# Density and mean nearest-neighbour distance of crystals that contain calcium

Here we compare density and mean nearest-neighbour distance for 18 crystals that contain calcium. The values come from calculations with SevenNet-0, run in SevenNet 0.13.0. Mean atomic mass needs no calculation. The formula alone gives it.

| crystal | structure | mean atomic mass (u) | density (g/cm³) | mean nearest-neighbour distance (Å) |
|---|---|---|---|---|
| CaCdHg6S8 | P-42m | 100.8 | 6.1 | 2.606 |
| CaZrSb2 | R-3m | 93.7 | 5.4 | 3.021 |
| CaMnO2 | Pmmm | 31.8 | 4.1 | 2.297 |
| Ca2Sc2O5 | Ima2 | 27.8 | 3.3 | 2.076 |
| CaZn2 | P6/mmm | 56.9 | 4.3 | 2.815 |
| Ca2ZnF6 | Immm | 28.8 | 3.7 | 2.260 |
| Ca2ZrTaO6 | P4/mmm | 44.8 | 5.4 | 2.194 |
| CaMgTe4 | P2_1/c | 95.8 | 4.8 | 2.868 |
| CsCaH3 | cubic perovskite | 35.2 | 3.0 | 2.504 |
| CaReF6 | R-3m | 42.5 | 5.3 | 2.049 |
| CaZrN2 | R-3m | 39.8 | 4.9 | 2.334 |
| Ca4BiSbO | Cmcm | 72.4 | 4.5 | 2.712 |
| CaYAsS | P4/mmm | 59.0 | 4.1 | 2.870 |
| BaCaTiSnO6 | I-4 | 44.0 | 5.6 | 2.128 |
| CaZrO3 | Cm | 35.9 | 4.4 | 2.114 |
| SrCaZrRuO6 | Pmmm | 41.6 | 5.1 | 2.178 |
| CaPd2Ge2 | I4/mmm | 79.6 | 6.8 | 2.686 |
| Ca6As2Br3Cl3 | Pmmm | 52.6 | 3.0 | 2.907 |

Crystals with a larger mean nearest-neighbour distance mostly have a higher mean atomic mass as well. The trend is not strict. Take Ca2ZnF6 and CaReF6. Ca2ZnF6 has the larger mean nearest-neighbour distance, 2.260 Å against 2.049 Å. But its mean atomic mass is lower, 28.8 u against 42.5 u. The largest mean nearest-neighbour distance belongs to CaZrSb2 (3.021 Å). The smallest mean nearest-neighbour distance belongs to CaReF6 (2.049 Å).